The elastic constant C44 and density of crystals that contain zinc

Listed are 8 crystals that contain zinc with their elastic constant C44 and density, each calculated with Stillinger-Weber in LAMMPS 22 Jul 2025.

| crystal | C44 (GPa) | density (g/cm³) |
|---|---|---|
| ZnHgSe2 (R3m) | 17.46 | 7.0 |
| Zn2CdHgTe4 (R3m) | 15.21 | 6.4 |
| Zn3HgTe3Se (R3m) | 19.20 | 6.4 |
| Zn5CdTe5Se (P3m1) | 21.04 | 5.7 |
| ZnCd2Se3 (P3m1) | 25.22 | 5.6 |
| Zn2HgS3 (P3m1) | 22.26 | 5.5 |
| Zn6TeSe5 (R3) | 29.12 | 5.3 |
| Zn3TeS2 (P3m1) | 27.19 | 4.7 |

The elastic constant C44 ranges from 15.21 GPa for Zn2CdHgTe4 to 29.12 GPa for Zn6TeSe5. A higher density mostly goes with a lower elastic constant C44. A counterexample is ZnHgSe2, whose density of 7.0 g/cm³ is higher than the 6.4 g/cm³ of Zn2CdHgTe4, while its elastic constant C44, 17.46 GPa, is higher than the 15.21 GPa found for Zn2CdHgTe4. The mean elastic constant C44 is 18.53 GPa for the 4 crystals that contain mercury and 25.64 GPa for all others.